Table of volume per atom and density of states near the Fermi level for crystals that contain zirconium

For 12 crystals that contain zirconium, volume per atom and density of states near the Fermi level were calculated with PBE+rVV10L using VASP. The results are given below. Mean atomic mass is listed for reference. It is determined by the formula and not by the calculations.

```
crystal       structure  volume per atom (Å³)  DOS within 0.2 eV of the Fermi level (states/eV per atom)  mean atomic mass (u)
Zr4C3N             R-3m                 12.78                                                       0.17                 51.87
ZrNbC2           P4/mmm                 12.10                                                       0.32                 52.04
ZrN           NiAs type                 12.05                                                       0.27                 52.62
Zr2MoN3           P-3m1                 11.36                                                       0.52                 53.40
ZrZnP             P-62m                 16.10                                                       0.58                 62.53
Ba2ZrTaO6        P4/mmm                 14.39                                                       0.20                 64.28
ZrV2        cubic Laves                 16.39                                                       2.03                 64.37
Zr2SiAs          Pmn2_1                 18.37                                                       0.46                 71.36
ZrRu3C            Pm-3m                 13.57                                                       0.31                 81.29
ZrMo2       cubic Laves                 18.22                                                       0.56                 94.37
BaSrZr2Te6        P-6m2                 33.64                                                       0.42                117.30
ZrW2        cubic Laves                 18.57                                                       0.47                152.97
```

The data show a tendency for a higher mean atomic mass to go with a larger volume per atom. The tendency does not hold for Zr2MoN3 compared with Zr4C3N. Although the mean atomic mass of Zr2MoN3 is higher (53.40 u against 51.87 u), its volume per atom, 11.36 Å³, is smaller than the 12.78 Å³ of Zr4C3N.